Set: 11 films that contain boron. Quantities: work function and maximum atomic spin moment. Source: LDA calculations in CP2K. The crystal structures were relaxed beforehand with PBEsol.

```
crystal       crystal structure    film  work function (eV)  max. spin moment of an atom (μB)
FeNi3B2(110)               Fmm2   5.4 Å               4.821                               2.7
Fe2B(101)                I4/mcm   8.0 Å               4.303                               2.6
Fe4B3(001)                 C2/c  11.1 Å               4.673                               2.4
CrB2(11-20)              P6/mmm   7.4 Å               5.808                               0.8
Fe2MoB4(001)               Immm   6.3 Å               4.747                               1.8
FeNiB(010)                 Ima2  10.0 Å               3.881                               2.8
FeB4(010)                  Pnnm   7.9 Å               6.065                               0.5
AlFe2B2(100)               Cmmm   5.8 Å               4.831                               1.7
FeB(001)                   Pnma   4.0 Å               4.941                               2.5
MnB(001)                   Pnma   6.1 Å               4.722                               2.7
CrB(001)                   Cmcm   4.3 Å               4.758                               1.3
```

A larger work function usually goes with a smaller maximum atomic spin moment in this table. FeNi3B2(110) goes against this. Its work function is larger than that of Fe4B3(001) (4.821 eV against 4.673 eV). Yet its maximum atomic spin moment is larger (2.7 μB against 2.4 μB).

FeB(001) and CrB(001) are another exception. FeB(001) has the larger work function, 4.941 eV against 4.758 eV. Yet its maximum atomic spin moment is larger, 2.5 μB against 1.3 μB. The maximum atomic spin moment spans from 0.5 μB for FeB4(010) to 2.8 μB for FeNiB(010).